Films that contain tin: computed minimum direct gap and ionisation energy

Below you find the minimum direct gap and ionisation energy for 10 films that contain tin. The numbers are calculated values. We used rSCAN in VASP. We did not relax the structures with the same method. That step was done with r2SCAN.

```
crystal           crystal structure             film  minimum direct gap (eV)  ionisation energy (eV)
HfSnO4(100)                    Cmmm            6.7 Å                      2.3                     8.1
SrSnS2(010)                  P2_1/c           17.5 Å                      1.9                     4.1
Rb2SnBr6(111)                 Fm-3m           18.4 Å                      1.8                     6.7
ZrSnS4(110)                    Imma            5.1 Å                      1.6                     6.3
SnPb4TeS4(11-20)                R3m            4.2 Å                      1.6                     4.7
MgSnAs2(110)                  I-42d           10.8 Å                      1.2                     5.5
Si3Sn(010)                     Fmm2  9.6 Å, H-capped                      1.2                     4.7
SnO2(001)                      Pbcn           10.5 Å                      1.1                     7.6
SnPb4Te5(11-20)                R-3m            9.1 Å                      1.1                     4.9
Si2SnN4(010)                 P2_1/m            7.6 Å                      0.3                     5.8
```

The largest minimum direct gap belongs to HfSnO4(100) (2.3 eV). The smallest minimum direct gap belongs to Si2SnN4(010) (0.3 eV). In this table, the ionisation energy and the minimum direct gap show no clear relation.